# Volume per atom, formation energy and density of states near the Fermi level calculated for crystals of space group P6_3/mmc

For 10 crystals of space group P6_3/mmc we calculated the volume per atom, formation energy and density of states near the Fermi level with PBEsol, using GPAW 26.7.0. The results are collected in the table below.

```
crystal  volume per atom (Å³)  formation energy (eV/atom)  DOS within 0.2 eV of the Fermi level (states/eV per atom)
Ca2Si                    25.3                     -0.4454                                                      0.091
Hf2PbC                   17.6                     -0.7111                                                      0.387
NbAs                     17.3                     -0.4967                                                      0.493
Zr2AlC                   17.0                     -0.7255                                                      0.330
Cu3Sn                    13.9                     -0.0358                                                      0.251
Nb2BS                    13.8                     -0.9961                                                      0.342
Ti2AlC                   13.6                     -0.7553                                                      0.334
TaW2C2                   12.3                     -0.0423                                                      0.521
Mo3C2                    11.9                      0.0920                                                      0.582
Fe3Si                    10.7                     -0.2953                                                      1.152
```

In general, the volume per atom tends to be smaller where the density of states near the Fermi level is higher. The comparison of Hf2PbC with Cu3Sn runs counter to this trend. Although Hf2PbC has the higher density of states near the Fermi level of the two (0.387 states/eV per atom against 0.251 states/eV per atom), its volume per atom is larger (17.6 Å³ against 13.9 Å³). NbAs also departs from the trend when compared with Ti2AlC, as it combines a higher density of states near the Fermi level (0.493 states/eV per atom versus 0.334 states/eV per atom) with a larger volume per atom (17.3 Å³ versus 13.6 Å³). Ca2Si shows the largest volume per atom (25.3 Å³) and Fe3Si the smallest (10.7 Å³).